Values of electron affinity and ionisation energy were calculated for 8 films with (001) faces using PW91 in SIESTA and are tabulated here.

| crystal | crystal structure | film | electron affinity (eV) | ionisation energy (eV) |
|---|---|---|---|---|
| LuScO3(001) | – | 12 Å, O at the surface | 2.079 | 5.946 |
| Lu2Sc2SeO5(001) | – | 12 Å, Se at the surface | 4.366 | 4.802 |
| Mg2ZnO3(001) | Immm | 9.1 Å | 2.723 | 4.101 |
| TiO2(001) | P4_2/mnm | 7.4 Å | 4.051 | 5.520 |
| BaO2(001) | I4/mmm | 6.9 Å | 1.571 | 4.193 |
| ZnS2(001) | Pa-3 | 12.0 Å | 3.706 | 5.194 |
| MgO(001) | rock salt | 8.4 Å | 1.369 | 5.122 |
| Lu2Sc2SO5(001) | – | 12 Å, S at the surface | 4.052 | 5.645 |

Lu2Sc2SeO5(001) shows the largest electron affinity in the table (4.366 eV). The smallest electron affinity belongs to MgO(001) (1.369 eV). Sorting by electron affinity does not produce any recognizable order in the ionisation energy.